## Calculated minimum direct gaps: crystals that contain zinc

The table lists minimum direct gaps for 8 crystals that contain zinc, calculated with optB88-vdW in CP2K. All crystal structures come from a prior relaxation with PBEsol. The mean atomic mass is not a calculated result. It follows from the formula.

```
crystal	structure	minimum direct gap (eV)	mean atomic mass (u)
Zn4Te3Se	P-43m	1.04	90.4
Ba2ZnMoO6	Fm-3m	2.46	53.2
MgZn3O4	Cm	1.33	35.6
ZnCdSe2	P3m1	0.65	83.9
Ba2ZnTeO6	Fm-3m	0.78	56.4
TiZnCu2S4	I-42m	0.81	46.1
MgZn7Te8	Pm	1.26	93.9
ZrZnCu2S4	I-42m	1.05	51.5
```

Minimum direct gap ranges from 0.65 eV for ZnCdSe2 to 2.46 eV for Ba2ZnMoO6. No clear connection between mean atomic mass and minimum direct gap is apparent here. The 3 crystals that contain oxygen have a mean minimum direct gap of 1.52 eV, the others one of 0.96 eV.